We have now calculated the elastic constant C11 and density for 10 crystals of three elements, using MACE-MPA-0 in MACE 0.3.16, and the results are collected in the table.

<table>
<tr><th>crystal</th><th>C11 (GPa)</th><th>density (g/cm³)</th></tr>
<tr><td>Li5BiO (F-43m)</td><td>51</td><td>3.475</td></tr>
<tr><td>HfS2O6 (Pa-3)</td><td>72</td><td>3.761</td></tr>
<tr><td>Ca3CO (Pm-3m)</td><td>102</td><td>2.551</td></tr>
<tr><td>Zn2SeS (P-4m2)</td><td>110</td><td>4.575</td></tr>
<tr><td>AlCuAg2 (P4/mmm)</td><td>131</td><td>8.164</td></tr>
<tr><td>LaSc3O6 (P3m1)</td><td>203</td><td>4.867</td></tr>
<tr><td>BaTi3O6 (P4/mmm)</td><td>257</td><td>5.079</td></tr>
<tr><td>MnFeNi6 (Fm-3m)</td><td>307</td><td>8.526</td></tr>
<tr><td>Ta2Nb2C3 (R3m)</td><td>517</td><td>11.140</td></tr>
<tr><td>HfW5N6 (P-31m)</td><td>646</td><td>15.924</td></tr>
</table>

At the top end of the elastic constant C11 column is HfW5N6 (646 GPa), and at the bottom end is Li5BiO (51 GPa). As a rough rule here, the higher the elastic constant C11, the higher the density. A case that breaks the pattern is Ca3CO next to Li5BiO. Its elastic constant C11 is higher, 102 GPa compared with 51 GPa, and still its density is lower, 2.551 g/cm³ compared with 3.475 g/cm³. For the 5 crystals that contain oxygen, the elastic constant C11 comes to 137 GPa on average, against 342 GPa for the remaining ones.